## Mean nearest-neighbour distance, Debye temperature and effective electron mass of crystals of space group Pc from calculation

Here you find 6 crystals of space group Pc with their mean nearest-neighbour distance, Debye temperature and effective electron mass, each calculated with PBEsol in VASP.

```
crystal	mean nearest-neighbour distance (Å)	elastic Debye temperature (K)	electron mass (mₑ)
ZrGeO4	1.869	579	0.943
TaSbO4	1.982	362	1.390
Zn2GeSnN4	1.946	508	0.106
ScTaO4	1.998	545	1.217
HfSnS4	2.533	320	0.553
Mg2SiGeN4	1.859	734	0.300
```

Sort the table by mean nearest-neighbour distance, and the Debye temperature mostly decreases along it. ScTaO4 does not fit this tendency: its mean nearest-neighbour distance is larger than that of TaSbO4 (1.998 Å against 1.982 Å), yet its Debye temperature is higher, 545 K against 362 K.

The 3 crystals that contain germanium have a mean Debye temperature of 607 K. The others average 409 K. The Debye temperature is highest for Mg2SiGeN4, at 734 K, and lowest for HfSnS4, at 320 K. With mean nearest-neighbour distances of 1.982 Å and 1.998 Å, TaSbO4 and ScTaO4 are close in mean nearest-neighbour distance, yet their Debye temperatures (362 K against 545 K) are clearly apart.